The following table contains ionisation energy, electron affinity and minimum direct gap for 18 films that contain arsenic. The values were calculated with GPAW 26.7.0 at the HSE06@PBE level. All crystal structures had first been relaxed with PBE before the values were calculated.

```
crystal          crystal structure    film  ionisation energy (eV)  electron affinity (eV)  minimum direct gap (eV)
Al3SbAs2(11-20)               P3m1   6.3 Å                    5.50                    4.75                      0.8
As2Te3(100)                   C2/m  13.9 Å                    5.06                    4.17                      1.0
In3AsP2(100)                 I-4m2   8.5 Å                    5.45                    3.86                      1.6
Al4SbAs3(010)                   Cm  10.4 Å                    5.53                    4.22                      1.6
KMgAs(100)                  P4/nmm   4.6 Å                    3.13                    1.53                      1.6
MgSnAs2(110)                 I-42d   4.3 Å                    5.82                    3.95                      1.9
ZnAs(010)                     Pbca   3.7 Å                    5.11                    3.41                      1.9
AlGa2As2P(010)                Imm2  12.0 Å                    5.52                    3.88                      2.1
AlGaSbAs(11-20)                R3m   4.2 Å                    5.54                    3.47                      2.1
AlAs(110)              zinc blende  16.2 Å                    5.73                    4.05                      2.3
Ga4As3P(010)                    Cm   4.0 Å                    5.72                    3.46                      2.5
GaIn2AsP2(100)                Imm2   4.2 Å                    5.77                    3.32                      2.5
Al2InAs2P(100)                Imm2   4.1 Å                    5.97                    3.39                      2.7
Al4SbAsP2(010)                  Cm   4.1 Å                    6.08                    3.42                      2.8
Na3AsS4(001)               P-42_1c  14.4 Å                    6.67                    3.87                      2.8
Al4GaAs2P3(100)               Imm2   4.0 Å                    6.25                    3.44                      2.8
Al2AsP(11-20)                  R3m   4.0 Å                    6.29                    3.43                      3.0
PbSbAsO6(11-20)               P312   5.2 Å                    8.03                    3.63                      4.4
```

The ionisation energy ranges from 3.13 eV for KMgAs(100) to 8.03 eV for PbSbAsO6(11-20). The ionisation energy is mostly higher where the minimum direct gap is larger. An exception is formed by KMgAs(100) and Al3SbAs2(11-20): the minimum direct gap of KMgAs(100) (1.6 eV) is larger than that of Al3SbAs2(11-20) (0.8 eV), yet its ionisation energy (3.13 eV) is lower than that of Al3SbAs2(11-20) (5.50 eV). The tendency is likewise not followed by Ga4As3P(010) and MgSnAs2(110). The larger minimum direct gap is found for Ga4As3P(010) (2.5 eV, compared with 1.9 eV for MgSnAs2(110)), while the ionisation energy of Ga4As3P(010), 5.72 eV, is lower than that of MgSnAs2(110), 5.82 eV.